We calculated the electron affinity, ionisation energy and band gap of 8 sheets that contain bismuth with SCAN in VASP 6.6.1. The table gives the values. The calculations started from crystal structures that had been relaxed with PBE+D3(BJ).

| crystal | form | electron affinity (eV) | ionisation energy (eV) | band gap (eV) |
|---|---|---|---|---|
| BiI3 | 2 layers | 4.07 | 6.62 | 2.547 |
| Bi2Sb2Te3S3 | single layer | 4.71 | 5.58 | 0.870 |
| BiSbTeSe2 | 2 layers | 4.83 | 5.49 | 0.663 |
| BiSbTe2Se | single layer | 4.34 | 5.23 | 0.892 |
| BiSbTe3 | single layer | 4.31 | 5.20 | 0.891 |
| Bi2Te2Se | 2 layers | 4.59 | 5.17 | 0.574 |
| MnBi2Te4 | 2 layers | 4.09 | 4.61 | 0.526 |
| MnBiSbTe4 | 2 layers | 4.10 | 4.48 | 0.386 |

- BiI3 gave the largest band gap of all the crystals listed (2.547 eV), and MnBiSbTe4 gave the smallest band gap (0.386 eV).
- Across the table, the ionisation energy was generally higher for crystals whose band gap was larger.
- BiSbTe2Se did not follow this tendency. Its band gap was larger than that of Bi2Sb2Te3S3 (0.892 eV against 0.870 eV), yet its ionisation energy was lower, at 5.23 eV against 5.58 eV.